This brief covers 10 crystals that contain oxygen. Their band gaps were calculated with LDA, run in FLEUR. The geometries used were relaxed with PBE in advance. Mean atomic masses are given for reference and follow from the formulae.

```
crystal           structure  mean atomic mass (u)  band gap (eV)
Mg3SnO4                Cmmm                 31.95           0.60
In2CO                  R-3m                 64.41           0.00
HfO2                 Pca2_1                 70.16           4.17
NdRuO3     cubic perovskite                 58.66           0.00
SnSiO4               I4_1/a                 35.13           1.64
Cd2TeO                 P3m1                 92.10           0.00
BaCaHf2O6            P4/mmm                 63.04           3.50
Sr2NbBiO6            P4/mmm                 57.31           0.00
KSbSO2                 P4mm                 44.98           0.00
TeO2               P4_32_12                 53.20           2.74
```

No clear link between the mean atomic mass and the band gap appears in these data. Not all of these crystals need be makeable, as calculations of this kind do not show that, and some exist only on paper.